# Properties of crystals that contain germanium: formation energy, effective hole mass and band gap

Listed here are 11 crystals that contain germanium with their formation energy, effective hole mass and band gap. The values were calculated with PBE, using GPAW. The mean atomic mass is not a calculated result but follows directly from the formula.

```
crystal	formation energy (eV/atom)	mean atomic mass (u)	hole mass (mₑ)	band gap (eV)
Ge2SnN4 (Imma)	0.2149	46	0.723	0.47
Si5Ge6Sn (Cm)	0.0532	58	0.097	0.30
Si5GeC6 (P31m)	-0.1356	24	0.657	2.38
Ge4SnTe4S (Cm)	-0.1407	95	0.156	0.39
KNaGeAs2 (Ima2)	-0.3321	57	1.412	0.69
TiPtGe (half-Heusler)	-0.8542	105	0.652	0.86
HfSi2GeN4O2 (P1)	-1.3233	40	1.554	3.72
Cs2GePbCl6 (Fm-3m)	-1.4782	76	0.162	1.56
MgCdGe2O6 (R3)	-1.7507	38	2.280	2.30
HfSi4Ge2SnO16 (C2)	-2.2844	34	3.684	3.75
ZrGeO4 (P2_12_12)	-2.4246	38	1.693	2.85
```

On the whole, the band gap is larger where the effective hole mass is larger. One exception is Ge2SnN4: its effective hole mass of 0.723 mₑ is larger than the 0.162 mₑ of Cs2GePbCl6, but its band gap, 0.47 eV, is smaller than that of Cs2GePbCl6, 1.56 eV. With an effective hole mass of 0.657 mₑ, Si5GeC6 nearly matches TiPtGe (0.652 mₑ). Its band gap of 2.38 eV, however, is clearly different from the 0.86 eV of TiPtGe. Averaged over the 4 crystals that contain oxygen, the effective hole mass is 2.303 mₑ. The remaining crystals average 0.551 mₑ. The effective hole mass is largest for HfSi4Ge2SnO16 and smallest for Si5Ge6Sn, the two values being 3.684 mₑ and 0.097 mₑ. Such calculations leave open whether each of these crystals can be made, and some of them exist only on paper.